## Crystals of space group Pm: volume per atom, formation energy and density

Calculated data: volume per atom, formation energy and density of 9 crystals of space group Pm. Method: PBE. Program: VASP 6.6.1. Whether each crystal can be made is not shown by calculations like these. Some may exist only on paper.

```
crystal	volume per atom (Å³)	formation energy (eV/atom)	density (g/cm³)
WSnO5	14.07	-1.781	6.452
ZrHf3Ti2N6	11.13	-1.731	10.026
Zr2Hf4C3N3	12.30	-1.425	10.965
Hf3VB4	12.07	-0.703	10.829
Ti4NiPt3Si8	15.33	-0.491	7.175
Pd4SiGe3	16.22	-0.464	8.597
NiPdPt4Ge3	15.37	-0.368	13.961
Cd4Fe2Te3Se3	30.36	-0.257	5.384
AlGa2InSb4	31.65	-0.137	5.038
```

A larger volume per atom mostly goes with a higher formation energy in this table. An example that breaks the trend is WSnO5, whose volume per atom of 14.07 Å³ is larger than the 12.07 Å³ of Hf3VB4, but whose formation energy of −1.781 eV/atom is lower than the −0.703 eV/atom of Hf3VB4. The highest formation energy is that of AlGa2InSb4, at −0.137 eV/atom. The lowest formation energy is that of WSnO5, at −1.781 eV/atom.